Here 12 crystals that contain iodine are listed with band gap, formation energy and effective hole mass. These values were calculated in VASP with PBEsol.

| crystal | structure | band gap (eV) | formation energy (eV/atom) | hole mass (mₑ) |
|---|---|---|---|---|
| Cs2Ge2I3Br3 | Cm | 0.5 | -1.14 | 0.055 |
| K2Ge2I3Br3 | Cm | 0.6 | -1.04 | 0.074 |
| AgAuHg2Te2I2 | Pmc2_1 | 0.6 | -0.20 | 0.249 |
| Rb2CdICl3 | Immm | 2.4 | -1.49 | 0.626 |
| Li3Ag3I5Br | P3m1 | 1.4 | -0.85 | 0.686 |
| LuCuAsI | P3m1 | 1.1 | -0.55 | 0.730 |
| KNa3I4 | Pm-3m | 3.4 | -1.44 | 0.793 |
| Mg4AsI5 | P-62m | 1.1 | -0.95 | 0.870 |
| K2Li3TlI3Br3 | Cm | 3.3 | -1.44 | 0.896 |
| Na2HgI4 | P-42m | 1.9 | -0.96 | 0.994 |
| Na2InH4IO4 | P4/nmm | 3.1 | -1.33 | 1.171 |
| AgIO3 | P6_3 | 2.0 | -0.36 | 2.717 |

The effective hole mass ranges from 0.055 mₑ for Cs2Ge2I3Br3 to 2.717 mₑ for AgIO3. The table shows a tendency. As the effective hole mass grows, the band gap mostly grows as well. The tendency fails for Mg4AsI5 and Rb2CdICl3. The effective hole mass is 0.870 mₑ for Mg4AsI5 and 0.626 mₑ for Rb2CdICl3. The band gap is 1.1 eV for Mg4AsI5 and 2.4 eV for Rb2CdICl3, so that of Mg4AsI5 is smaller. The band gaps here come from PBEsol. Such values are usually smaller than measured ones.